For this exercise we calculated the mean nearest-neighbour distance, transverse speed of sound and bulk modulus of 9 crystals that contain antimony with PET-OMAD-S, using UPET, and collected the results in the table.

| crystal | mean nearest-neighbour distance (Å) | transverse speed of sound (km/s) | bulk modulus (GPa) |
|---|---|---|---|
| Li3SbO4 (Pmn2_1) | 1.9190 | 2.86 | 59.61 |
| AlGa3InSb5 (R3m) | 2.6661 | 2.15 | 46.68 |
| In5SbAs4 (Imm2) | 2.6534 | 2.04 | 49.77 |
| Ga2In2Sb3P (P-42m) | 2.5731 | 2.04 | 49.76 |
| GaIn3Sb2As2 (P-4m2) | 2.6540 | 2.03 | 48.06 |
| In2CdSnSb4 (Cm) | 2.8010 | 1.87 | 43.12 |
| LiSb (P4/mmm) | 3.0696 | 1.70 | 40.01 |
| GaInSbN (Pmm2) | 2.2081 | 1.66 | 67.80 |
| Mg3Sb2P4 (P-43m) | 2.6305 | 1.50 | 53.44 |

The mean nearest-neighbour distance ranges from 1.9190 Å for Li3SbO4 to 3.0696 Å for LiSb. Compare the bulk modulus with the mean nearest-neighbour distance: where the first is higher, the second is usually smaller. A counterexample is found in In5SbAs4 and Ga2In2Sb3P: 49.77 GPa against 49.76 GPa in bulk modulus, so In5SbAs4 has the higher bulk modulus, but 2.6534 Å against 2.5731 Å in mean nearest-neighbour distance, so its mean nearest-neighbour distance is larger.